Calculations with r2SCAN+D3(BJ)+SOC in the unnamed plane-wave code gave the mean nearest-neighbour distance, band gap and density listed here for 6 crystals that contain tellurium. The mean atomic mass was not a calculated result but followed from the formula.

```
crystal             mean atomic mass (u)  mean nearest-neighbour distance (Å)  band gap (eV)  density (g/cm³)
ZnTe (zinc blende)                 96.49                               2.6316            1.6              5.7
PdTeSe (P-3m1)                    104.33                               2.6056            0.0              7.8
Zn3CdTe2Se2 (P3m1)                 90.21                               2.5384            0.2              5.6
MgZn3Te2Se2 (P3m1)                 79.20                               2.5286            0.7              5.0
Zn2TeSe (I-42d)                    84.33                               2.4973            1.6              5.6
Ga4TeSeS2 (P3m1)                   68.70                               2.4283            0.5              4.7
```

As a tendency, crystals with a higher mean atomic mass also showed a higher density. For density, the extremes were PdTeSe at 7.8 g/cm³ and Ga4TeSeS2 at 4.7 g/cm³.